**Data set: mean nearest-neighbour distance and work function of films that contain rhodium**

This data set lists the mean nearest-neighbour distance and work function of 8 films that contain rhodium. All values were calculated with PBE in CP2K.

| crystal | crystal structure | film | mean nearest-neighbour distance (Å) | work function (eV) |
|---|---|---|---|---|
| RhRu(11-20) | R-3m | 6.7 Å | 2.5867 | 4.283 |
| CuRh(111) | – | 9 Å, Cu at the surface | 2.6333 | 4.631 |
| RhGe(11-20) | wurtzite | 3.7 Å | 2.4772 | 4.741 |
| RhSi(010) | P2_1/c | 6.9 Å | 2.3922 | 4.749 |
| NiRhRu2(100) | – | 8 Å, Rh at the surface | 2.5736 | 5.331 |
| Rh2O3(0001) | R-3c | 4.7 Å | 1.9631 | 5.396 |
| CoRhMo2(101) | – | 8 Å, Rh at the surface | 2.5742 | 5.402 |
| PtRh(111) | – | 9 Å, Pt at the surface | 2.6797 | 5.639 |

The values of mean nearest-neighbour distance span from 1.9631 Å (Rh2O3(0001)) up to 2.6797 Å (PtRh(111)). The mean nearest-neighbour distance of a crystal here gives little indication of its work function. For RhRu(11-20) and CoRhMo2(101), the mean nearest-neighbour distance is much the same, 2.5867 Å as against 2.5742 Å. The work function is not: 4.283 eV for RhRu(11-20) and 5.402 eV for CoRhMo2(101).